Calculations with PET-MAD-S 1.6 in UPET supplied the elastic constant C13 and elastic constant C12 of the 13 crystals of space group P-3m1 that contain silicon shown in the table.

```json
[
  {"crystal": "K2PtSi2", "C13 (GPa)": 2.08, "C12 (GPa)": 37},
  {"crystal": "Na2PtSi2", "C13 (GPa)": 8.68, "C12 (GPa)": 19},
  {"crystal": "SiSn5", "C13 (GPa)": 24.90, "C12 (GPa)": 29},
  {"crystal": "SiGe", "C13 (GPa)": 30.27, "C12 (GPa)": 50},
  {"crystal": "SiGe5", "C13 (GPa)": 34.13, "C12 (GPa)": 42},
  {"crystal": "Si2Sn", "C13 (GPa)": 34.15, "C12 (GPa)": 41},
  {"crystal": "SiSn", "C13 (GPa)": 35.67, "C12 (GPa)": 35},
  {"crystal": "Si2Ge", "C13 (GPa)": 39.14, "C12 (GPa)": 49},
  {"crystal": "LiCu3Si2", "C13 (GPa)": 58.40, "C12 (GPa)": 125},
  {"crystal": "SiC5", "C13 (GPa)": 94.17, "C12 (GPa)": 132},
  {"crystal": "Si2C", "C13 (GPa)": 110.76, "C12 (GPa)": 38},
  {"crystal": "Hf2TiSi3", "C13 (GPa)": 115.93, "C12 (GPa)": 68},
  {"crystal": "ZnIr2Si2", "C13 (GPa)": 156.40, "C12 (GPa)": 145}
]
```

Where the elastic constant C12 is higher, the elastic constant C13 is usually higher too. Take SiGe and Si2C. The elastic constant C12 of SiGe is higher, 50 GPa against 38 GPa, but its elastic constant C13, 30.27 GPa, is lower than that of Si2C, 110.76 GPa.

K2PtSi2 is a further exception when compared with SiSn5. Its elastic constant C12 is higher, 37 GPa versus 29 GPa, but its elastic constant C13 is lower, 2.08 GPa versus 24.90 GPa. Of all entries, the highest elastic constant C12 belongs to ZnIr2Si2 (145 GPa) and the lowest elastic constant C12 to Na2PtSi2 (19 GPa).